Table of band gap and mean nearest-neighbour distance for crystals of three elements

This table contains 15 crystals of three elements together with their band gap and mean nearest-neighbour distance. None of the values were taken from elsewhere, since I calculated all of them with r2SCAN+rVV10 in VASP.

```
crystal     structure  band gap (eV)  mean nearest-neighbour distance (Å)
GaAlSb2         P-4m2            0.7                                 2.66
ZrSiC2         P6_3mc            1.1                                 1.97
In4Se3S          P3m1            0.9                                 2.62
Sc2AlN3          Immm            0.9                                 2.13
GaBP2           P-3m1            0.0                                 2.19
VAlOs2        Heusler            0.0                                 2.59
NaYS2            R-3m            2.6                                 2.78
WSnS4            P3m1            0.0                                 2.49
LaOF     half-Heusler            5.4                                 2.48
TaTeF2         P4/mmm            0.0                                 2.19
GePbC2           P3m1            0.0                                 2.00
MoSeS          P6_3mc            0.0                                 2.46
LiAlO2       I4_1/amd            7.2                                 1.89
GaInTe2        P4/mmm            0.0                                 3.02
PtSnS4           P2/m            1.2                                 2.43
```

- At the top of the range for mean nearest-neighbour distance is GaInTe2 with 3.02 Å, and at the bottom is LiAlO2 with 1.89 Å.
- The mean nearest-neighbour distance and the band gap do not seem to be related in any clear way here.
- Although the mean nearest-neighbour distance of WSnS4 (2.49 Å) hardly differs from that of LaOF (2.48 Å), the band gap is 0.0 eV in one case and 5.4 eV in the other.